Volume per atom and density of crystals of space group P-4m2: calculated values

The following table gives calculated values of the volume per atom and density for 16 crystals of space group P-4m2. All calculations were carried out with PBE in the unnamed code.

| crystal | volume per atom (Å³) | density (g/cm³) |
|---|---|---|
| Ga6BiSb5 | 30.56 | 5.6 |
| GaBSb2 | 23.71 | 5.7 |
| HfTiS4 | 19.48 | 5.0 |
| Tl6BiSb5 | 39.86 | 7.1 |
| Si3Ge4Sn | 23.73 | 4.3 |
| V2CoNiSi2 | 13.47 | 5.7 |
| ScGaN2 | 13.19 | 4.5 |
| Sr3CaHg2Sn2 | 32.04 | 6.1 |
| Al2Ga3InN6 | 12.02 | 5.3 |
| LaTaO4 | 12.80 | 8.3 |
| Al2GaInN4 | 12.13 | 5.0 |
| Sc2Ni3Ru3C2 | 12.60 | 7.8 |
| YNbS2O2 | 16.84 | 4.6 |
| In6BiSb5 | 37.11 | 5.6 |
| GeC3 | 8.71 | 5.2 |
| Hf2In3Au3 | 20.29 | 13.2 |

No clear relation between the volume per atom and the density appeared in this table. The densities reported here were calculated by dividing the mean atomic mass, in u, by the volume per atom, in Å³, and multiplying by 1.6605 to arrive at g/cm³. The values of the density spanned the range between Si3Ge4Sn, with 4.3 g/cm³, and Hf2In3Au3, with 13.2 g/cm³.